### Calculated elastic constant C11 and mean nearest-neighbour distance of crystals with the bcc structure

Calculations with PET-OMAD-S in UPET 0.3.1 supplied the elastic constant C11 and mean nearest-neighbour distance of the 19 crystals with the bcc structure shown in the table.

| crystal | C11 (GPa) | mean nearest-neighbour distance (Å) |
|---|---|---|
| Nb | 196 | 2.835 |
| Mg | 33 | 3.076 |
| Mo | 425 | 2.711 |
| Sb | 86 | 3.230 |
| Tl | 36 | 3.332 |
| W | 439 | 2.732 |
| Zr | 66 | 3.047 |
| Cr | 430 | 2.434 |
| Au | 156 | 2.804 |
| Ca | 20 | 3.733 |
| Li | 14 | 2.973 |
| Bi | 60 | 3.386 |
| Ag | 108 | 2.790 |
| Rb | 4 | 4.787 |
| Na | 8 | 3.611 |
| Ta | 205 | 2.842 |
| Sr | 16 | 4.048 |
| V | 214 | 2.562 |
| In | 38 | 3.226 |

W shows the highest elastic constant C11 in the table (439 GPa), while Rb shows the lowest elastic constant C11 (4 GPa). On the whole, the elastic constant C11 falls as the mean nearest-neighbour distance rises, though the trend admits exceptions. Take Bi and Li. The mean nearest-neighbour distance of Bi is larger, 3.386 Å against 2.973 Å, but its elastic constant C11, 60 GPa, is higher than that of Li, 14 GPa.